## Calculated density and Debye temperature of crystals that contain tin

We calculate the density and Debye temperature of 11 crystals that contain tin with LDA, using CP2K, and collect the results in the table below.

| crystal | density (g/cm³) | elastic Debye temperature (K) |
|---|---|---|
| SnPb3Se4 (Cmmm) | 8.22 | 226.2 |
| SnPb3Te4 (Cmmm) | 8.19 | 206.4 |
| SnPb2TeS2 (C2/c) | 7.56 | 224.5 |
| Zn2Sn2TeSe3 (P4/mmm) | 6.63 | 255.9 |
| GeSn2C (P3m1) | 6.44 | 308.5 |
| Ge5SnC6 (P31m) | 6.38 | 708.5 |
| GeSnSe2 (P4/mmm) | 6.18 | 302.4 |
| CdSnAs2 (I-42d) | 5.83 | 238.5 |
| RbKSn2O3 (R-3m) | 4.63 | 263.4 |
| Si7Sn3 (R3m) | 3.95 | 412.4 |
| Si4GeSn (I-4m2) | 3.84 | 447.5 |

Sorting by Debye temperature, we find that the density mostly falls as the Debye temperature rises. A comparison of GeSn2C and CdSnAs2 runs against this tendency. GeSn2C has the higher Debye temperature of the two (308.5 K against 238.5 K), while its density (6.44 g/cm³) is higher than that of CdSnAs2 (5.83 g/cm³). Ge5SnC6 and RbKSn2O3 contradict the tendency too. The Debye temperature is 708.5 K for Ge5SnC6 and 263.4 K for RbKSn2O3, so Ge5SnC6 has the higher Debye temperature, yet the density of Ge5SnC6, at 6.38 g/cm³, is higher than the value of 4.63 g/cm³ for RbKSn2O3. For the 3 crystals that contain lead, the mean density is 7.99 g/cm³, compared with 5.49 g/cm³ for the rest. The largest value of the density belongs to SnPb3Se4 (8.22 g/cm³) and the smallest to Si4GeSn (3.84 g/cm³).